The table lists the electron affinity, minimum direct gap and ionisation energy of 9 films that contain gallium, all calculated with LDA in CP2K. The crystal structures were relaxed beforehand with PBEsol, a different method from the one used here.

```
crystal,crystal structure,film,electron affinity (eV),minimum direct gap (eV),ionisation energy (eV)
Al2Ga2SiO8(001),C2/m,22.3 Å,5.278,1.7,7.0
GaBAs2(11-20),R3m,3.7 Å,4.149,1.4,5.6
AlGaPN(11-20),P3m1,5.2 Å,4.452,1.3,5.6
AlGa2AsP2(010),Cm,7.8 Å,4.353,1.3,5.5
GaAs(10-10),wurtzite,6.9 Å,4.007,1.1,5.0
VGaC2(11-20),R3m,8.2 Å,4.238,0.7,4.7
GaInP2(11-20),R3m,6.0 Å,5.044,0.6,5.5
GaSb(10-10),wurtzite,7.5 Å,4.215,0.6,4.7
Sc2GaN3(001),I4/mmm,13.2 Å,3.696,0.2,3.9
```

Looking at electron affinity, the range runs from 3.696 eV for Sc2GaN3(001) up to 5.278 eV for Al2Ga2SiO8(001). A higher ionisation energy usually comes with a larger electron affinity here, with some exceptions. GaBAs2(11-20) breaks this: its ionisation energy is higher than that of AlGa2AsP2(010), 5.6 eV against 5.5 eV, yet its electron affinity is smaller, 4.149 eV against 4.353 eV. Compare GaBAs2(11-20) and GaInP2(11-20): the ionisation energy is almost equal (5.6 eV against 5.5 eV), the electron affinity is not (4.149 eV against 5.044 eV). For the 3 crystals that contain aluminium, the mean electron affinity comes to 4.694 eV. The others average 4.225 eV.